The table lists the volume per atom and density of 13 crystals of two elements, calculated with PBE in VASP. Mean atomic mass is derived from the formula, not from the calculations.

```
crystal,structure,volume per atom (Å³),mean atomic mass (u),density (g/cm³)
LiBe,P-1,10.6,7.98,1.25
Ni3Si,Fmm2,11.0,51.04,7.70
Li4F,Im-3m,14.6,9.35,1.07
PtRu3,Pm-3n,14.6,124.57,14.17
Co2As3,P-3m1,15.3,68.53,7.41
GaP2,P6/mmm,17.5,43.89,4.17
GdMn3,Cu3Au type,17.6,80.52,7.59
As7O,Fm-3m,17.6,67.56,6.36
AlCu2,P4/mmm,19.2,51.36,4.43
HfBr,Fd-3m,24.4,129.20,8.78
HgTe,wurtzite,36.9,164.09,7.38
CsI,P4mm,50.8,129.91,4.25
Ba4Ru,P-43m,54.3,130.08,3.98
```

- The volume per atom is largest for Ba4Ru, at 54.3 Å³, and smallest for LiBe, at 10.6 Å³.
- As a rule, the mean atomic mass is higher for the crystals whose volume per atom is larger.
- The tendency does not hold for AlCu2 and PtRu3. Although AlCu2 has the larger volume per atom, 19.2 Å³ against 14.6 Å³, its mean atomic mass of 51.36 u is lower than the 124.57 u of PtRu3.